Results for crystals with the rock-salt structure that contain tellurium: band gaps

For 6 crystals with the rock-salt structure that contain tellurium we compute the band gaps with LDA in PySCF. The table gives the values. The structures come from a prior relaxation with PBEsol. Unlike the other columns, the mean atomic mass results from the formula alone.

| crystal | mean atomic mass (u) | band gap (eV) |
|---|---|---|
| LaTe | 133.3 | 0.00 |
| InTe | 121.2 | 0.00 |
| BiTe | 168.3 | 0.00 |
| GeTe | 100.1 | 0.17 |
| CaTe | 83.8 | 1.37 |
| SrTe | 107.6 | 1.71 |

The mean atomic mass and the band gap tend to run in opposite directions: where the mean atomic mass is higher, the band gap is usually smaller. SrTe departs from this tendency. Its mean atomic mass is higher than that of GeTe (107.6 u against 100.1 u), but its band gap is larger (1.71 eV against 0.17 eV).